Comparing density of states near the Fermi level, surface energy and work function in films that contain nickel

The table below collects the density of states near the Fermi level, surface energy and work function for 10 films that contain nickel, computed with PBEsol in VASP.

\begin{tabular}{lrrrrr}
\hline
crystal & crystal structure & film & DOS within 0.2 eV of the Fermi level (states/eV per atom) & surface energy (J/m²) & work function (eV) \\
\hline
Ni3Ru(100) & Pmmn & 8.2 Å & 1.7 & 2.3 & 5.245 \\
NiAu(001) & C2/m & 4.3 Å & 1.5 & 1.6 & 5.378 \\
Fe3Ni(110) & Fm-3m & 7.9 Å & 1.1 & 2.5 & 4.906 \\
KNi2Se2(100) & I4/mmm & 7.7 Å & 1.0 & 0.4 & 3.840 \\
NiCuSe2S2(110) & P2/m & 11.6 Å & 0.6 & 0.3 & 5.016 \\
BaNiS2(100) & P4/nmm & 10.8 Å & 0.5 & 0.7 & 3.950 \\
Al3NiRu(100) & I4mm & 7.6 Å & 0.5 & 2.5 & 4.161 \\
NiCuSb2(11-20) & P-3m1 & 4.0 Å & 0.5 & 0.9 & 4.348 \\
Ni2RuSi6(001) & Immm & 11.6 Å & 0.4 & 1.8 & 5.075 \\
NiRuSi4(100) & C2/m & 12.4 Å & 0.3 & 1.4 & 5.032 \\
\hline
\end{tabular}

If we look down the density of states near the Fermi level column, Ni3Ru(100) has the highest density of states near the Fermi level, 1.7 states/eV per atom, while NiRuSi4(100) has the lowest density of states near the Fermi level, 0.3 states/eV per atom. Knowing the density of states near the Fermi level of one of these crystals wouldn't let us guess its work function with any confidence.